The band gap and electron affinity of 10 films that contain gallium were calculated with r2SCAN in GPAW 26.7.0, and the results are collected in the following table. The calculations were done on structures relaxed beforehand with a separate method, PBE.

| crystal | crystal structure | film | band gap (eV) | electron affinity (eV) |
|---|---|---|---|---|
| Ga3As2P(010) | Imm2 | 6.0 Å | 0.71 | 4.759 |
| AlGaSbP(11-20) | R3m | 8.3 Å | 1.21 | 4.055 |
| GaInAsP(11-20) | R3m | 8.3 Å | 1.55 | 3.840 |
| AlGaAsN(11-20) | P3m1 | 7.2 Å | 0.75 | 4.496 |
| GaP(110) | zinc blende | 7.8 Å | 1.58 | 4.088 |
| Ga5AsP4(100) | Imm2 | 3.9 Å | 2.18 | 3.631 |
| GaAlP2(11-20) | P3m1 | 9.7 Å | 1.98 | 3.924 |
| LiGaAsI(11-20) | R3m | 6.2 Å | 1.11 | 4.102 |
| Ga5SbAs4(010) | Cm | 4.1 Å | 1.65 | 3.764 |
| AlGa2SbAs2(11-20) | P3m1 | 8.3 Å | 1.20 | 3.971 |

Of all the crystals in the table, Ga5AsP4(100) has the largest band gap, 2.18 eV, and Ga3As2P(010) the smallest, 0.71 eV. There is a general tendency for the electron affinity to be smaller in crystals whose band gap is larger, even if not every pair follows it. GaP(110) and AlGa2SbAs2(11-20) go against this tendency. GaP(110) has the larger band gap (1.58 eV against 1.20 eV), yet its electron affinity is larger: 4.088 eV against 3.971 eV.